Calculated band gaps for crystals of space group Pm

The table lists band gaps for 9 crystals of space group Pm, calculated with PBE+D3 in GPAW 26.7.0. Structural relaxation preceded these calculations and was done with PBE. Unlike the other columns, the mean atomic mass comes from the formula alone.

<table>
<tr><th>crystal</th><th>mean atomic mass (u)</th><th>band gap (eV)</th></tr>
<tr><td>Al2BAsN4</td><td>24.5</td><td>1.31</td></tr>
<tr><td>GeSn2C3N8</td><td>32.7</td><td>0.68</td></tr>
<tr><td>Si3GeSn2N8</td><td>36.2</td><td>1.81</td></tr>
<tr><td>Al3InAs4</td><td>61.9</td><td>1.00</td></tr>
<tr><td>Zn4Te2SeS</td><td>78.5</td><td>0.37</td></tr>
<tr><td>AlInSbAs</td><td>84.6</td><td>0.00</td></tr>
<tr><td>AlGaIn2Sb4</td><td>101.7</td><td>0.00</td></tr>
<tr><td>AlInBiAs</td><td>106.4</td><td>0.00</td></tr>
<tr><td>Hg4Te2SeS</td><td>146.1</td><td>0.00</td></tr>
</table>

A higher mean atomic mass generally goes with a smaller band gap in this set. One exception is Si3GeSn2N8 compared with Al2BAsN4: its mean atomic mass is higher (36.2 u against 24.5 u), but its band gap is larger (1.81 eV against 1.31 eV). The mean band gap is 1.27 eV for the 3 crystals that contain nitrogen and 0.23 eV for the remainder. Whether every crystal listed here can be made is not settled by these calculations. Some are known only on paper.